**Calculated elastic constant C11, mean nearest-neighbour distance and bulk modulus for crystals that contain gallium**

We calculated the elastic constant C11, mean nearest-neighbour distance and bulk modulus of 9 crystals that contain gallium with LDA, using CP2K 2026.2. The results are listed below. Unlike the other columns, the mean atomic mass is fixed by the formula alone.

| crystal | structure | mean atomic mass (u) | C11 (GPa) | mean nearest-neighbour distance (Å) | bulk modulus (GPa) |
|---|---|---|---|---|---|
| GaTlTeSe | R3m | 120 | 70.18 | 2.641 | 31.1 |
| GaCd2AgSe4 | I-42m | 90 | 76.70 | 2.483 | 60.9 |
| GaIn2As3 | P3m1 | 87 | 108.80 | 2.525 | 62.5 |
| GaBSb2 | P3m1 | 81 | 132.63 | 2.361 | 73.5 |
| Al2GaSbAs2 | P3m1 | 66 | 121.09 | 2.468 | 65.6 |
| AlGaSbP | P3m1 | 62 | 114.26 | 2.423 | 66.2 |
| Ga2AsP | P3m1 | 61 | 154.66 | 2.367 | 81.0 |
| AgGaS2 | I-42d | 60 | 101.63 | 2.326 | 79.3 |
| AlGaIn2O6 | P-6m2 | 42 | 303.75 | 1.950 | 203.2 |

There is a tendency for the bulk modulus to be higher when the elastic constant C11 is higher. Al2GaSbAs2 and AgGaS2 run counter to this tendency. The elastic constant C11 of Al2GaSbAs2 (121.09 GPa) exceeds that of AgGaS2 (101.63 GPa), whereas the bulk modulus of Al2GaSbAs2 (65.6 GPa) is lower than that of AgGaS2 (79.3 GPa). AlGaIn2O6 has the highest elastic constant C11 in the table, 303.75 GPa, and GaTlTeSe has the lowest elastic constant C11, 70.18 GPa. The 3 crystals that contain aluminium have a mean elastic constant C11 of 179.70 GPa, the others a mean of 107.43 GPa.